### The outward shift of the neighbours and maximum shift of a host atom of point defects in crystals that contain aluminium compared

The outward shift of the neighbours and maximum shift of a host atom of 6 point defects in crystals that contain aluminium were calculated with PET-OMat-S in UPET, and the results are collected in the following table.

| crystal | crystal structure | defect | mean outward shift of neighbours (Å) | max. shift of a host atom (Å) |
|---|---|---|---|---|
| Al2Ga2InSb5 | R3m | Sb-on-Ga antisite (site 1 of 2), cell of 30 atoms | 0.2 | 0.27 |
| Sc2Al3In3N8 | Cm | In-on-Al antisite (site 3 of 3), cell of 32 atoms | 0.2 | 0.22 |
| Cr4AlCuSe8 | F-43m | Cr vacancy, cell of 27 atoms | 0.0 | 0.18 |
| ScAlGaN3 | Imm2 | N vacancy (site 2 of 3), cell of 29 atoms | 0.0 | 0.14 |
| AlCoNiCu | I-4m2 | Ni vacancy, cell of 31 atoms | 0.0 | 0.05 |
| Ta3Al5 | P4/mmm | Al vacancy (next to 8 Al and 4 Ta), cell of 31 atoms | 0.0 | 0.06 |

The maximum shift of a host atom and the outward shift of the neighbours tend to rise together: where the maximum shift of a host atom is larger, the outward shift of the neighbours is usually larger too. Of all the crystals in the table, the Sb-on-Ga antisite in Al2Ga2InSb5 has the largest maximum shift of a host atom, 0.27 Å, and the Ni vacancy in AlCoNiCu the smallest, 0.05 Å.